The mean nearest-neighbour distance and density of states near the Fermi level of crystals of space group Pm-3n

Calculations with HSE06 in the unnamed code supplied the mean nearest-neighbour distance and density of states near the Fermi level for the 16 crystals of space group Pm-3n listed here. The column for mean atomic mass stands apart from the others, since it is obtained from the formula alone.

| crystal | mean nearest-neighbour distance (Å) | mean atomic mass (u) | DOS within 0.2 eV of the Fermi level (states/eV per atom) |
|---|---|---|---|
| V | 2.437 | 50.9 | 0.5 |
| V3Co | 2.362 | 52.9 | 0.3 |
| V3Ge | 2.428 | 56.4 | 1.0 |
| Fe3As | 2.429 | 60.6 | 0.2 |
| Cr3Rh | 2.351 | 64.7 | 0.8 |
| AlMo3 | 2.532 | 78.7 | 0.4 |
| Mo3Si | 2.501 | 79.0 | 0.3 |
| NiMo3 | 2.488 | 86.6 | 0.8 |
| Mo3Sn | 2.608 | 101.6 | 0.5 |
| PtMo3 | 2.552 | 120.7 | 0.7 |
| Re3Si | 2.482 | 146.7 | 0.7 |
| Re3Ge | 2.511 | 157.8 | 0.8 |
| Ta3Rh | 2.641 | 161.4 | 0.3 |
| Ta3Pd | 2.658 | 162.3 | 0.7 |
| Re3Sn | 2.587 | 169.3 | 0.9 |
| Ta | 2.725 | 180.9 | 0.4 |

The spread in mean nearest-neighbour distance is bounded by Cr3Rh, at 2.351 Å, and Ta, at 2.725 Å. Broadly speaking, mean nearest-neighbour distance and mean atomic mass increase together in this table. The trend fails for V against Cr3Rh: V leads in mean nearest-neighbour distance (2.437 Å against 2.351 Å), but its mean atomic mass is lower (50.9 u against 64.7 u). One more counterexample is found in AlMo3 and Re3Si. Even though AlMo3 has the larger mean nearest-neighbour distance of the two (2.532 Å versus 2.482 Å), the mean atomic mass of AlMo3 is lower, at 78.7 u compared with 146.7 u. The sequence Re3Si 2.482 Å, Re3Ge 2.511 Å, Re3Sn 2.587 Å exchanges one element for the next one down its group, and the mean nearest-neighbour distance increases steadily along the way.